Table of electron affinity, surface energy, band gap and ionisation energy for films that contain arsenic

For 14 films that contain arsenic, electron affinity, surface energy, band gap and ionisation energy were calculated with PBE using VASP. The results are listed below.

| crystal | crystal structure | film | electron affinity (eV) | surface energy (J/m²) | band gap (eV) | ionisation energy (eV) |
|---|---|---|---|---|---|---|
| Al2In3As2P3(11-20) | R3m | 4.1 Å | 3.612 | 0.463 | 1.90 | 5.508 |
| Ga3As2N(100) | Imm2 | 3.8 Å | 3.558 | 0.359 | 1.87 | 5.429 |
| Al3In2SbAs4(11-20) | R3m | 4.3 Å | 3.639 | 0.413 | 1.68 | 5.324 |
| Ga4InAs5(100) | Imm2 | 4.1 Å | 3.714 | 0.415 | 1.49 | 5.202 |
| B2SbAs(11-20) | P3m1 | 3.6 Å | 4.267 | 0.785 | 0.93 | 5.200 |
| AlB2AsP2(11-20) | P3m1 | 8.7 Å | 4.599 | 0.826 | 0.52 | 5.119 |
| AlGaIn2As4(010) | Cm | 6.3 Å | 4.585 | 0.553 | 0.47 | 5.051 |
| BeGeAs2(11-20) | R3m | 9.7 Å | 4.812 | 0.706 | 0.22 | 5.030 |
| Al4SbAs3(11-20) | R3m | 10.4 Å | 4.448 | 0.601 | 0.58 | 5.025 |
| Ga2InAs2P(11-20) | P3m1 | 10.3 Å | 4.048 | 0.472 | 0.94 | 4.986 |
| Al2InSb2As(010) | Cm | 6.6 Å | 4.664 | 0.514 | 0.22 | 4.884 |
| Ga3BiAs2(100) | I-4m2 | 8.5 Å | 4.030 | 0.410 | 0.25 | 4.277 |
| Ba3Zn2As4(010) | C2/m | 4.5 Å | 2.278 | 0.566 | 0.41 | 2.685 |
| K2PdAs2(100) | Cmcm | 6.6 Å | 1.321 | 0.189 | 0.49 | 1.809 |

Surface energy is highest for AlB2AsP2(11-20) (0.826 J/m²) and lowest for K2PdAs2(100) (0.189 J/m²). Electron affinity generally follows surface energy: crystals whose surface energy is higher mostly have a larger electron affinity. The tendency does not hold for Ba3Zn2As4(010) and Ga3BiAs2(100). With surface energy values of 0.566 J/m² and 0.410 J/m², the electron affinity of Ba3Zn2As4(010) is smaller: 2.278 eV against 4.030 eV.